This data set lists the volume per atom, Young's modulus, maximum zone-centre phonon frequency without LO shift and elastic constant C44 of 11 crystals that contain cobalt. All values were calculated with MACE-MPA-0 in MACE 0.3.16.

```
crystal      structure  volume per atom (Å³)  Young's modulus (GPa)  max. phonon at Γ, no LO shift (cm⁻¹)  C44 (GPa)
CoRu2Mo          P-6m2                13.572                  283.6                                200.26      93.14
FeCo2Ni3          P4mm                11.124                  238.0                                251.96     128.54
ZnCo3N           Pm-3m                10.389                  234.7                                446.59      82.62
VCo3Si3Ge           R3                11.788                  234.5                                397.04      92.26
Co3Pd3Si2Ge        P-6                12.933                  184.1                                353.43      91.41
TaVCo4           F-43m                12.285                  176.1                                344.16      67.35
Co7SiGe           P3m1                11.136                  163.8                                297.42      50.81
Fe5Co2Ni3       P4/mmm                11.499                  154.7                                236.53      99.51
KYCo2O6         P4/mmm                11.043                  153.4                                501.41      79.03
Co3Pd2Si10        C2/m                14.198                  137.1                                361.80      56.79
CoPd2IrGe2      P4/nmm                15.070                   84.3                                272.17      16.77
```

Sorting the table by Young's modulus shows that the elastic constant C44 is mostly higher where the Young's modulus is higher, though not in every case. One counter-example is ZnCo3N, whose Young's modulus of 234.7 GPa is higher than the 154.7 GPa of Fe5Co2Ni3. Even so, its elastic constant C44 is lower, at 82.62 GPa compared with 99.51 GPa. A further case is Co7SiGe, whose Young's modulus (163.8 GPa) is higher than that of KYCo2O6 (153.4 GPa) but whose elastic constant C44 (50.81 GPa) is lower than that of KYCo2O6 (79.03 GPa). Splitting the table, the 3 crystals that contain palladium average 54.99 GPa in elastic constant C44, and the remainder 86.66 GPa.